# Table of Debye temperature and maximum zone-centre phonon frequency without LO shift, crystals of two elements

For 11 crystals of two elements I calculated Debye temperature and maximum zone-centre phonon frequency without LO shift with Tersoff. The runs were done in LAMMPS 22 Jul 2025, and the results are in the table.

| crystal | elastic Debye temperature (K) | max. phonon at Γ, no LO shift (cm⁻¹) |
|---|---|---|
| SiC (P3m1) | 1132.49 | 989.64 |
| ZnO (zinc blende) | 421.60 | 660.62 |
| Si11Ge (Pmm2) | 545.35 | 533.13 |
| Si11Ge (C2) | 545.46 | 532.57 |
| Si5Ge3 (Amm2) | 414.77 | 515.60 |
| SiGe (P-6m2) | 447.52 | 507.38 |
| SiGe (Pmm2) | 448.74 | 503.24 |
| Si5Ge9 (R3m) | 427.31 | 500.70 |
| SiGe11 (Cm) | 392.28 | 420.97 |
| GaAs (wurtzite) | 318.38 | 349.44 |
| GaAs (zinc blende) | 316.09 | 349.30 |

The highest Debye temperature in the table belongs to SiC (1132.49 K), the lowest to GaAs (zinc blende) (316.09 K). There is a positive tendency between maximum zone-centre phonon frequency without LO shift and Debye temperature. Where the maximum zone-centre phonon frequency without LO shift is higher, the Debye temperature is mostly higher too. ZnO and SiGe (Pmm2) do not fit the tendency. The maximum zone-centre phonon frequency without LO shift of ZnO is higher (660.62 cm⁻¹ against 503.24 cm⁻¹), while its Debye temperature is lower (421.60 K against 448.74 K).